# Computed electron affinity, ionisation energy and band gap for a set of films with (11-20) faces

The table below lists the electron affinity, ionisation energy and band gap of 10 films with (11-20) faces, as calculated with PBE in GPAW. These calculations start from structures relaxed with a different method, PBEsol.

```
crystal         crystal structure             film  electron affinity (eV)  ionisation energy (eV)  band gap (eV)
Al2PN(11-20)                  R3m            3.4 Å                    3.21                   5.890            2.7
ScAgS2(11-20)                 R3m            3.7 Å                    3.88                   5.815            1.9
CaPbS2(11-20)                R-3m            8.1 Å                    2.51                   4.414            1.9
Cd2TeSe(11-20)               P3m1            8.9 Å                    3.99                   5.557            1.6
Si2GeSn(11-20)                R3m  8.2 Å, H-capped                    3.48                   4.617            1.1
Mg3P2(11-20)                P-3m1           12.4 Å                    3.32                   4.293            1.0
AlGaAsN(11-20)               P3m1            7.0 Å                    3.92                   4.867            0.9
AgBiS2(11-20)                R-3m            6.2 Å                    4.41                   5.118            0.7
MgGeSe3(11-20)                R3c           13.2 Å                    5.32                   5.811            0.5
GaTlAsP(11-20)               P3m1            6.1 Å                    4.65                   5.142            0.5
```

When the crystals are compared in pairs, the one with the larger electron affinity usually has the smaller band gap. This does not hold for ScAgS2(11-20) compared with Mg3P2(11-20). With a larger electron affinity, 3.88 eV versus 3.32 eV, ScAgS2(11-20) nonetheless has a larger band gap, 1.9 eV versus 1.0 eV. ScAgS2(11-20) and AlGaAsN(11-20) have nearly the same electron affinity (3.88 eV and 3.92 eV) but clearly different band gaps (1.9 eV and 0.9 eV).